The table below gives the maximum atomic spin moment and maximum gap near the Fermi level of 6 point defects in crystals that contain phosphorus, calculated with LDA in CP2K. The crystal structures were relaxed beforehand with r2SCAN, a different method from the one used for the values here.

```
crystal      crystal structure                                             defect  max. spin moment of an atom (μB)  max. gap near the Fermi level (eV)
AlInSbP                    R3m                       In vacancy, cell of 27 atoms                             0.520                                 0.5
Al4SbAs2P                 Pmm2                       Sb vacancy, cell of 31 atoms                             0.265                                 0.4
Ga2InP3                  I-4m2                       In vacancy, cell of 29 atoms                             0.164                                 0.7
Al5InP6                   C222  In-on-P antisite (next to 4 Al), cell of 24 atoms                             0.000                                 0.3
Al3As2P                   Imm2                         Ti-doped, cell of 30 atoms                             0.999                                 1.1
Al5In2As4P3                R3m                         Sn-doped, cell of 42 atoms                             0.313                                 0.9
```

Crystals with a larger maximum atomic spin moment tend, on the whole, to have a larger maximum gap near the Fermi level as well. The In vacancy in AlInSbP and the In vacancy in Ga2InP3 illustrate an exception: the maximum atomic spin moment of the In vacancy in AlInSbP (0.520 μB) is larger than that of the In vacancy in Ga2InP3 (0.164 μB), but the maximum gap near the Fermi level of the In vacancy in AlInSbP (0.5 eV) is smaller than that of the In vacancy in Ga2InP3 (0.7 eV). Splitting the table, the 3 entries that contain arsenic average 0.8 eV in maximum gap near the Fermi level, compared with 0.5 eV for the others.